Given below are substitution energy and density of states near the Fermi level of 14 magnesium-doped crystals, as calculated with r2SCAN using VASP.

| crystal | crystal structure | defect | substitution energy (eV) | DOS within 0.4 eV of the Fermi level (states/eV per atom) |
|---|---|---|---|---|
| Ga4PN3 | P3m1 | Mg-doped, cell of 32 atoms | -1.369 | 0.048 |
| Si3C | R3m | Mg-doped, cell of 28 atoms | -1.350 | 0.133 |
| GaIn2Sb3 | P3m1 | Mg-doped, cell of 24 atoms | -0.043 | 0.165 |
| WSi2 | I4/mmm | Mg-doped, cell of 48 atoms | 3.285 | 0.184 |
| ZnCu | CsCl type | Mg-doped, cell of 32 atoms | 0.083 | 0.245 |
| CaCuP | P6_3/mmc | Mg-doped, cell of 24 atoms | 1.140 | 0.315 |
| MoP | WC type | Mg-doped, cell of 36 atoms | 1.548 | 0.376 |
| Ti2InC | P6_3/mmc | Mg-doped, cell of 32 atoms | 0.793 | 0.382 |
| Sc4Ir7Si6 | Im-3m | Mg-doped, cell of 34 atoms | 1.761 | 0.386 |
| In | I4/mmm | Mg-doped, cell of 27 atoms | -0.156 | 0.423 |
| SnSb | rock salt | Mg-doped, cell of 32 atoms | -0.379 | 0.443 |
| LiNi2P2 | I4/mmm | Mg-doped, cell of 25 atoms | 0.252 | 0.483 |
| TiSi | Cmmm | Mg-doped, cell of 32 atoms | 1.551 | 0.549 |
| Rh | fcc | Mg-doped, cell of 27 atoms | -0.697 | 1.335 |

The density of states near the Fermi level ranges from 0.048 states/eV per atom for Mg-doped Ga4PN3 to 1.335 states/eV per atom for Mg-doped Rh. Knowing the substitution energy of a crystal here says little about its density of states near the Fermi level. Defect energies are for neutral defects, with atoms exchanged with the pure elements.